### Point defects in crystals that contain aluminium: maximum shift of a host atom, defect formation energy and outward shift of the neighbours

The table lists maximum shift of a host atom, defect formation energy and outward shift of the neighbours for 12 point defects in crystals that contain aluminium, calculated with PET-OMat-S in UPET.

```
crystal      crystal structure                                                defect  max. shift of a host atom (Å)  defect formation energy (eV)  mean outward shift of neighbours (Å)
GaAlN2                    P3m1   N vacancy (next to 3 Al and 1 Ga), cell of 35 atoms                           0.14                         4.137                                -0.017
AlGa2InAs4                  Pm                          Al vacancy, cell of 31 atoms                           0.58                         3.222                                -0.250
Al5Mo                     R-3c                          Mo vacancy, cell of 35 atoms                           0.06                         3.029                                -0.006
Zr2AlC                P6_3/mmc                           C vacancy, cell of 31 atoms                           0.07                         2.918                                 0.057
AlGaInN3                  P3m1   N vacancy (next to 3 Ga and 1 In), cell of 23 atoms                           0.19                         2.190                                -0.022
Al2In5As7                  R3m            As vacancy (site 1 of 7), cell of 41 atoms                           0.31                         1.993                                -0.257
AlGaInSb3                 P3m1  Sb vacancy (next to 1 Al and 3 In), cell of 23 atoms                           0.48                         1.991                                -0.283
AlInSbN                   P3m1                   Sb-on-Al antisite, cell of 36 atoms                           0.28                         1.869                                -0.015
Ti2AlCu                   Pmmm                          Cu vacancy, cell of 31 atoms                           0.10                         1.823                                 0.016
AlGa3In2N6                  Pm     In-on-Ga antisite (site 1 of 3), cell of 24 atoms                           0.14                         1.286                                 0.133
Al3GaIn2As6               C2/m            Al vacancy (site 2 of 2), cell of 35 atoms                           0.84                         1.014                                -0.098
AlAuO2                    R-3m                   Al-on-Au antisite, cell of 28 atoms                           0.12                        -1.749                                -0.117
```

Of all entries, the In-on-Ga antisite in AlGa3In2N6 reaches the largest outward shift of the neighbours (0.133 Å), while the Sb vacancy in AlGaInSb3 has the smallest (-0.283 Å). Crystals with a larger outward shift of the neighbours mostly have a smaller maximum shift of a host atom. Counterexample: the Sb-on-Al antisite in AlInSbN, outward shift of the neighbours -0.015 Å, maximum shift of a host atom 0.28 Å, against the Al-on-Au antisite in AlAuO2, outward shift of the neighbours -0.117 Å, maximum shift of a host atom 0.12 Å. The outward shift of the neighbours is larger for the Sb-on-Al antisite in AlInSbN, the maximum shift of a host atom larger. These are neutral defects, and their energies use the pure elements as the source and sink of atoms.